### Computed band gap and effective electron mass of crystals that contain yttrium

rev-vdW-DF2 calculations in CP2K 2026.2 supplied the band gap and effective electron mass of the 8 crystals that contain yttrium in the following table. Geometries were taken from a prior relaxation with PBEsol.

```json
[
  {"crystal": "YScNb2O8", "structure": "P2", "band gap (eV)": 3.325, "electron mass (mₑ)": 2.149},
  {"crystal": "YClO", "structure": "P4/nmm", "band gap (eV)": 5.120, "electron mass (mₑ)": 0.542},
  {"crystal": "Y2ScAlGa4N8", "structure": "C2/m", "band gap (eV)": 1.338, "electron mass (mₑ)": 0.505},
  {"crystal": "YScAlN3", "structure": "P3m1", "band gap (eV)": 2.186, "electron mass (mₑ)": 0.330},
  {"crystal": "YSc2Al2N5", "structure": "Immm", "band gap (eV)": 0.510, "electron mass (mₑ)": 0.324},
  {"crystal": "YSc2In2N5", "structure": "Immm", "band gap (eV)": 1.059, "electron mass (mₑ)": 0.319},
  {"crystal": "YSc2InN4", "structure": "P2/m", "band gap (eV)": 0.768, "electron mass (mₑ)": 0.279},
  {"crystal": "YSc2AlN4", "structure": "P1", "band gap (eV)": 0.383, "electron mass (mₑ)": 0.273}
]
```

No crystal in the table exceeds YScNb2O8 in effective electron mass (2.149 mₑ), and none falls below YSc2AlN4 (0.273 mₑ). The band gap and the effective electron mass broadly go together: crystals whose band gap is larger mostly have a larger effective electron mass. YClO and YScNb2O8 do not fit the pattern. With 5.120 eV, YClO has a larger band gap than YScNb2O8 with 3.325 eV, yet the effective electron mass of YClO (0.542 mₑ) is smaller than that of YScNb2O8 (2.149 mₑ).